### A table of rhenium-doped crystals with their distance to the site's neighbours, density of states near the Fermi level, substitution energy and change in volume per atom

Calculations with r2SCAN in the unnamed plane-wave code give the distance to the site's neighbours, density of states near the Fermi level, substitution energy and change in volume per atom for the 6 rhenium-doped crystals in the table below.

```
crystal  crystal structure                      defect  mean distance to neighbours (Å)  DOS within 0.4 eV of the Fermi level (states/eV per atom)  substitution energy (eV)  change in volume (%)
Mn2Al               I4/mmm  Re-doped, cell of 27 atoms                           2.4792                                                      0.769                      −0.2                  1.75
WN                 WC type  Re-doped, cell of 36 atoms                           2.3761                                                      0.412                       0.7                  1.09
MoN                 P6_3mc  Re-doped, cell of 32 atoms                           2.1637                                                      0.350                       1.4                 −0.14
WSiGe                 Pmmn  Re-doped, cell of 24 atoms                           2.6758                                                      0.165                       0.1                 −0.34
NbN              NiAs type  Re-doped, cell of 36 atoms                           2.1515                                                      0.156                       3.8                 −0.38
PtSi                  Pnma  Re-doped, cell of 32 atoms                           2.6486                                                      0.231                       0.6                 −0.41
```

As a rule of thumb, a higher density of states near the Fermi level goes with a larger change in volume per atom in this table, with some exceptions. Re-doped PtSi and Re-doped WSiGe go against this. Although Re-doped PtSi has the higher density of states near the Fermi level of the two (0.231 states/eV per atom and 0.165 states/eV per atom), its change in volume per atom of −0.41 % is smaller than the −0.34 % of Re-doped WSiGe. Of all the crystals in the table, Re-doped Mn2Al has the largest change in volume per atom, 1.75 %, and Re-doped PtSi the smallest, −0.41 %. The energies below are for neutral defects, with atoms exchanged with the pure elements.